For 8 crystals of space group P-6m2 that contain cobalt, the degree of spin polarisation near the Fermi level, Fermi velocity and maximum atomic spin moment given below were calculated with PBEsol using GPAW. Unlike the other columns, the mean atomic mass comes directly from the formula, not from the calculations.

<table>
<tr><th>crystal</th><th>degree of spin polarisation (%)</th><th>mean atomic mass (u)</th><th>mean Fermi velocity (×10⁵ m/s)</th><th>max. spin moment of an atom (μB)</th></tr>
<tr><td>CoCu2Sn</td><td>63</td><td>76.18</td><td>2.179</td><td>1.4</td></tr>
<tr><td>Co2AuSn</td><td>62</td><td>108.39</td><td>2.429</td><td>1.2</td></tr>
<tr><td>FeCo2Ni</td><td>54</td><td>58.10</td><td>2.528</td><td>2.2</td></tr>
<tr><td>FeCo3</td><td>28</td><td>58.16</td><td>2.579</td><td>2.1</td></tr>
<tr><td>Co2NiIr</td><td>26</td><td>92.19</td><td>2.696</td><td>1.8</td></tr>
<tr><td>Co3Cu</td><td>65</td><td>60.09</td><td>2.762</td><td>1.6</td></tr>
<tr><td>Co3Pd</td><td>67</td><td>70.80</td><td>3.016</td><td>1.8</td></tr>
<tr><td>CoNiRu2</td><td>7</td><td>79.94</td><td>3.477</td><td>1.0</td></tr>
</table>

The highest degree of spin polarisation near the Fermi level belongs to Co3Pd, at 67 %. The lowest belongs to CoNiRu2, at 7 %. No clear link between degree of spin polarisation near the Fermi level and mean atomic mass can be seen in these values. With degrees of spin polarisation near the Fermi level of 63 % and 62 %, CoCu2Sn and Co2AuSn are almost equal in this respect. Their mean atomic masses, 76.18 u and 108.39 u, are not. A mean degree of spin polarisation near the Fermi level of 29 % holds for the 3 crystals that contain nickel, against 57 % for the rest.